This record gives calculated density of states near the Fermi level and work function for 9 films that contain tantalum. The calculations were run in CP2K with PBEsol. The geometries used were taken from prior relaxations with r2SCAN.

| crystal | crystal structure | film | DOS within 0.2 eV of the Fermi level (states/eV per atom) | work function (eV) |
|---|---|---|---|---|
| TaWMo3(010) | Cm | 6.7 Å | 0.96 | 4.669 |
| TiTaAl3Co(010) | Amm2 | 3.7 Å | 0.93 | 3.717 |
| TaSi2(11-20) | P6_222 | 8.7 Å | 0.32 | 4.437 |
| Ta8W(100) | I4/mmm | 19.6 Å | 0.97 | 3.939 |
| HfTaC2(11-20) | R-3m | 9.6 Å | 0.38 | 3.795 |
| Ta2MoCN2(010) | Amm2 | 13.6 Å | 0.45 | 4.548 |
| Ta5NbC3N3(010) | Amm2 | 4.5 Å | 0.97 | 4.632 |
| Ta2NbP3(10-10) | P-62m | 19.7 Å | 0.34 | 4.449 |
| Ta2N(11-20) | P-31m | 10.5 Å | 0.57 | 3.921 |

Sorting the entries by work function did not bring any order into the density of states near the Fermi level. The work function of Ta8W(100) (3.939 eV) was close to that of Ta2N(11-20) (3.921 eV), while the density of states near the Fermi level differed markedly, at 0.97 states/eV per atom and 0.57 states/eV per atom.